Calculated values of volume per atom and density for crystals of space group P-6m2 that contain copper

Using MACE-MPA-0 in MACE 0.3.16, we calculated the volume per atom and density of 8 crystals of space group P-6m2 that contain copper, which the table below summarizes. Mean atomic masses are obtained from the formula and are not results of the calculations. Such calculations leave open whether each crystal can be prepared. Some of them exist only on paper.

| crystal | mean atomic mass (u) | volume per atom (Å³) | density (g/cm³) |
|---|---|---|---|
| CuAuSn2 | 124 | 21.605 | 9.57 |
| TaNbCo3Cu3 | 80 | 12.592 | 10.57 |
| NiCu5 | 63 | 11.800 | 8.83 |
| Co2Cu | 60 | 11.292 | 8.89 |
| Cu3SeS2 | 56 | 18.272 | 5.05 |
| Al2CuAgO4 | 36 | 10.923 | 5.50 |
| ScAlCu2O4 | 33 | 11.713 | 4.66 |
| MgCuO2 | 30 | 11.186 | 4.45 |

Where the mean atomic mass is higher, the volume per atom is usually larger too. The trend does not hold for NiCu5 and Cu3SeS2. Although the mean atomic mass of NiCu5 is higher (63 u compared with 56 u), its volume per atom is smaller, at 11.800 Å³ against 18.272 Å³. CuAuSn2 has the largest volume per atom in the table, and Al2CuAgO4 has the smallest volume per atom. The mean volume per atom is 11.274 Å³ among the 3 crystals that contain oxygen and 15.112 Å³ among the rest.